In what follows, 6 crystals that contain indium are compared by their Fermi velocity, mean nearest-neighbour distance, band gap and density of states near the Fermi level, all calculated with LDA in CP2K 2026.2.

```
crystal  structure  mean Fermi velocity (×10⁵ m/s)  mean nearest-neighbour distance (Å)  band gap (eV)  DOS within 0.2 eV of the Fermi level (states/eV per atom)
Mg2MnIn    Heusler                            6.15                               2.9187            0.0                                                       0.54
In2AsN        P3m1                            3.90                               2.2777            0.0                                                       0.19
ZrIn        P4/nmm                            3.30                               2.9462            0.0                                                       1.19
Ti2InAg       P4mm                            2.59                               2.7815            0.0                                                       1.00
ZrInCu2    Heusler                            7.07                               2.7246            0.0                                                       0.32
InBSb2        P3m1                            4.78                               2.4104            0.0                                                       0.23
```

Crystals with a larger mean nearest-neighbour distance mostly have a higher density of states near the Fermi level as well. Against this tendency, Mg2MnIn has a larger mean nearest-neighbour distance than Ti2InAg (2.9187 Å against 2.7815 Å) but a lower density of states near the Fermi level (0.54 states/eV per atom against 1.00 states/eV per atom). Between In2AsN and ZrIn lies the full spread in mean nearest-neighbour distance, from 2.2777 Å to 2.9462 Å.